Below are maximum shift of a host atom and maximum gap near the Fermi level of 10 point defects in crystals that contain hafnium, all computed with PBE in VASP.

```
crystal    crystal structure                                             defect  max. shift of a host atom (Å)  max. gap near the Fermi level (eV)
Hf2VAlO8                 I-4          O vacancy (next to 1 V), cell of 23 atoms                            0.3                                1.02
ZrHf2TiO8              I-42m          O vacancy (4-fold site), cell of 23 atoms                            0.2                                2.40
SrHfO3      cubic perovskite                       Sr vacancy, cell of 39 atoms                            0.1                                4.00
Zr3HfO8                I-42m                   H interstitial, cell of 25 atoms                            0.5                                3.71
ZrHfSi2O8              I-4m2         Si vacancy (site 2 of 2), cell of 35 atoms                            0.1                                3.75
Zr2HfTiO8              I-42m                  Ti interstitial, cell of 25 atoms                            0.2                                2.29
HfTiSi2C4               P3m1                   C interstitial, cell of 33 atoms                            1.2                                0.68
ZrHfO4                P2_1/m                Zr-on-Hf antisite, cell of 24 atoms                            0.0                                4.20
HfO2                P4_2/nmc                  Hf interstitial, cell of 25 atoms                            0.2                                2.44
ZrHfTi2O8              I-4m2  Zr-on-Ti antisite (site 2 of 2), cell of 36 atoms                            0.1                                3.59
```

Maximum gap near the Fermi level ranges from 0.68 eV for the C interstitial in HfTiSi2C4 to 4.20 eV for the Zr-on-Hf antisite in ZrHfO4. The maximum shift of a host atom is mostly smaller where the maximum gap near the Fermi level is larger. The H interstitial in Zr3HfO8 and the O vacancy in ZrHf2TiO8 break the pattern. The maximum gap near the Fermi level of the H interstitial in Zr3HfO8 is larger (3.71 eV against 2.40 eV), but its maximum shift of a host atom is larger (0.5 Å against 0.2 Å). The 6 entries that contain zirconium average 3.32 eV in maximum gap near the Fermi level, against 2.04 eV for all other entries.